Volume per atom and density for a set of crystals of space group P-1

This table gives calculated values of volume per atom and density for 14 crystals of space group P-1. The calculations were done with SevenNet-0 in SevenNet 0.13.0. The mean atomic mass in the table is not a result of the calculations. It follows directly from the chemical formula.

| crystal | mean atomic mass (u) | volume per atom (Å³) | density (g/cm³) |
|---|---|---|---|
| Na4SiO4 | 20.45 | 13.2 | 2.564 |
| K4TeO5 | 36.40 | 17.7 | 3.412 |
| Sb4S5O5 | 51.95 | 23.0 | 3.747 |
| Mg2ZnNiF8 | 27.06 | 11.6 | 3.873 |
| Na4TeO5 | 29.96 | 12.8 | 3.886 |
| Li4TeO5 | 23.54 | 9.6 | 4.076 |
| AlCu | 45.26 | 14.0 | 5.370 |
| Sr5Sb3O12 | 49.77 | 14.7 | 5.606 |
| BaGe2O5 | 45.32 | 13.2 | 5.696 |
| ZrHfTi2O8 | 41.12 | 11.8 | 5.769 |
| Ba2LaRuO6 | 61.06 | 16.1 | 6.283 |
| Li2CuW2O8 | 44.08 | 11.4 | 6.431 |
| LaMnFeIr2As12 | 90.19 | 18.2 | 8.235 |
| PdPt3Si4 | 100.50 | 15.3 | 10.893 |

The largest volume per atom in this table is that of Sb4S5O5, 23.0 Å³, while the smallest is that of Li4TeO5, 9.6 Å³. There is a tendency here: the larger the volume per atom, the higher the mean atomic mass. It does not hold for every pair. Not every pair follows this. The mean atomic mass of Na4SiO4 (20.45 u) is lower than that of Li2CuW2O8 (44.08 u), even though Na4SiO4 has a larger volume per atom, 13.2 Å³ against 11.4 Å³. Look at Li4TeO5 9.6 Å³, Na4TeO5 12.8 Å³, K4TeO5 17.7 Å³. Here one element is replaced by the next one down its group each time, and the volume per atom goes up with every step.